Volume per atom and formation energy of crystals that contain copper from calculation

This table holds calculated values, not measured ones: the volume per atom and formation energy of 9 crystals that contain copper, obtained with PBEsol in GPAW 26.7.0. The mean atomic mass is given by the formula and does not depend on the calculations.

| crystal | structure | mean atomic mass (u) | volume per atom (Å³) | formation energy (eV/atom) |
|---|---|---|---|---|
| CaCuP | P6_3/mmc | 45 | 18.0 | -0.90 |
| Cu3AsSe4 | P-43m | 73 | 21.2 | -0.12 |
| Cu3Te2Se | P-6m2 | 87 | 22.7 | 0.01 |
| NaCu4Bi2 | R-3m | 99 | 19.8 | 0.01 |
| Co5Ni2Cu | P3m1 | 59 | 10.6 | 0.02 |
| Al5Cu | R-3c | 33 | 15.4 | 0.02 |
| Ni2CuSn | P-6m2 | 75 | 14.8 | 0.13 |
| Al2CoCu3 | R-3m | 51 | 14.4 | 0.22 |
| InCuB2C2 | P-3m1 | 37 | 10.1 | 0.32 |

Of all the crystals here, InCuB2C2 has the highest formation energy (0.32 eV/atom), while CaCuP has the lowest (-0.90 eV/atom). On the whole, the volume per atom is smaller where the formation energy is higher, though not in every case. The tendency does not hold for Cu3Te2Se and CaCuP. The formation energy of Cu3Te2Se is 0.01 eV/atom and that of CaCuP is -0.90 eV/atom, but the volume per atom of Cu3Te2Se, 22.7 Å³, is larger than the 18.0 Å³ of CaCuP.